Results for crystals that contain magnesium: transverse speed of sound, elastic constant C13 and maximum zone-centre phonon frequency without LO shift

Listed here are transverse speed of sound, elastic constant C13 and maximum zone-centre phonon frequency without LO shift for 14 crystals that contain magnesium. They were obtained from calculations with UPET 0.3.1 at the PET-OMat-S level. The mean atomic mass is not a calculated quantity. It follows directly from the chemical formula.

| crystal | structure | mean atomic mass (u) | transverse speed of sound (km/s) | C13 (GPa) | max. phonon at Γ, no LO shift (cm⁻¹) |
|---|---|---|---|---|---|
| MgTiHg6 | P-6m2 | 159 | 1.1 | 40.41 | 181 |
| MgPb2Te2Se | I4/mmm | 129 | 1.8 | 8.45 | 258 |
| MgHg4Se5 | I-4m2 | 122 | 1.5 | 35.89 | 271 |
| MgCdHgSe3 | P3m1 | 96 | 1.7 | 29.27 | 272 |
| Mg3Zn2CdTe6 | P3m1 | 90 | 1.8 | 23.22 | 271 |
| Mg2HgTe2S | P3m1 | 89 | 1.7 | 25.55 | 332 |
| Y4MgScRu2 | R-3m | 78 | 1.4 | 61.15 | 251 |
| MgCd5SeS5 | P31m | 69 | 2.0 | 36.18 | 313 |
| MgZn2Se3 | I-4m2 | 65 | 2.3 | 41.88 | 311 |
| MgWN2 | P6_3/mmc | 59 | 4.4 | 77.90 | 763 |
| Mg2AlCuSe4 | I-42m | 57 | 2.4 | 44.27 | 337 |
| Mg5Co9As7 | P-6 | 56 | 2.5 | 96.45 | 315 |
| MgBeCd2S4 | P3m1 | 48 | 2.1 | 43.72 | 588 |
| MgGeN2 | R3m | 31 | 4.1 | 49.20 | 784 |

In this table the elastic constant C13 is highest for Mg5Co9As7 and lowest for MgPb2Te2Se, with values of 96.45 GPa and 8.45 GPa. In general, the mean atomic mass is lower where the elastic constant C13 is higher. The relation is a tendency, not a rule.

A counterexample is MgTiHg6 against Mg3Zn2CdTe6: its elastic constant C13 is higher (40.41 GPa against 23.22 GPa), but its mean atomic mass of 159 u is higher than the 90 u of Mg3Zn2CdTe6. A further exception is Y4MgScRu2. Its elastic constant C13 is higher than that of MgBeCd2S4 (61.15 GPa against 43.72 GPa), yet its mean atomic mass is higher (78 u against 48 u). For the 3 crystals in the table that contain tellurium, the elastic constant C13 averages 19.07 GPa. The remaining crystals average 50.57 GPa. With almost equal elastic constants C13, 35.89 GPa for MgHg4Se5 and 36.18 GPa for MgCd5SeS5, the two crystals differ clearly in mean atomic mass, at 122 u and 69 u.